# Calculated mean nearest-neighbour distance and density of crystals of space group R-3m that contain tellurium

I used UPET with PET-MAD-S 1.6 to calculate the mean nearest-neighbour distance and density of 7 crystals of space group R-3m that contain tellurium. The table collects the results. The column with the mean atomic mass is taken from the formula, not from the calculations.

| crystal | mean nearest-neighbour distance (Å) | mean atomic mass (u) | density (g/cm³) |
|---|---|---|---|
| Sc2GeTe | 2.7960 | 72.54 | 5.16 |
| MgTe2 | 2.8283 | 93.17 | 4.78 |
| AlAgTe2 | 2.8857 | 97.51 | 6.50 |
| Ag4Te3 | 2.9052 | 116.33 | 7.75 |
| GeBi2Te2Se2 | 2.9127 | 129.10 | 7.50 |
| Y4Te2Se | 3.0003 | 98.54 | 5.60 |
| KLaTe2 | 3.3245 | 108.30 | 4.61 |

In this table the largest mean nearest-neighbour distance belongs to KLaTe2, with 3.3245 Å, and the smallest mean nearest-neighbour distance to Sc2GeTe, with 2.7960 Å. In most pairs of crystals, the one with the higher mean atomic mass also has the larger mean nearest-neighbour distance. I note Ag4Te3 and Y4Te2Se as one departure from the rule. The mean atomic mass of Ag4Te3 (116.33 u) is higher than that of Y4Te2Se (98.54 u), and still its mean nearest-neighbour distance, 2.9052 Å, is smaller than 3.0003 Å.